Net spin moment per atom, density of states near the Fermi level, mean nearest-neighbour distance and density for crystals that contain iron, as calculated

For 12 crystals that contain iron, the table gives the net spin moment per atom, density of states near the Fermi level, mean nearest-neighbour distance and density. These are calculated values, obtained with PBEsol in GPAW 26.7.0.

```
crystal     structure  net moment per atom (μB)  DOS within 0.2 eV of the Fermi level (states/eV per atom)  mean nearest-neighbour distance (Å)  density (g/cm³)
FeNiPdPt         P2/m                       1.1                                                        1.1                               2.6248           13.189
FeRuBi2O6        R-3m                       0.6                                                        0.3                               2.0573            8.817
Fe2NiSi         F-43m                       1.1                                                        1.0                               2.4187            7.564
MnFe6Ge        P4/mmm                       1.5                                                        1.1                               2.4211            8.655
Fe2BiAsO6          R3                       0.6                                                        0.4                               1.9224            6.940
Mn3Fe4           R-3m                       1.6                                                        1.1                               2.3976            8.512
FeCo3          P4/mmm                       1.8                                                        1.1                               2.4502            9.004
FeCo3Cu3Mo      P-4m2                       0.6                                                        1.0                               2.5013            9.473
MnGaFeCo        F-43m                       0.8                                                        1.0                               2.4454            8.830
CaHfFe4         F-43m                       0.9                                                        0.8                               2.6057            8.616
RbFeS2           C2/c                       0.2                                                        0.7                               2.4282            3.546
Al3Fe5           Cmmm                       0.4                                                        1.0                               2.4286            6.637
```

The net spin moment per atom is largest for FeCo3, at 1.8 μB, and smallest for RbFeS2, at 0.2 μB. On the whole, the net spin moment per atom is larger where the density of states near the Fermi level is higher, although this is a tendency and not a strict rule. One exception: FeCo3Cu3Mo has a higher density of states near the Fermi level than CaHfFe4 (1.0 states/eV per atom against 0.8 states/eV per atom), while its net spin moment per atom is smaller (0.6 μB against 0.9 μB). The 3 crystals that contain manganese have a mean net spin moment per atom of 1.3 μB, the others one of 0.8 μB.

Calculations of this kind do not tell us whether all of these crystals can actually be made. Some of them exist only on paper.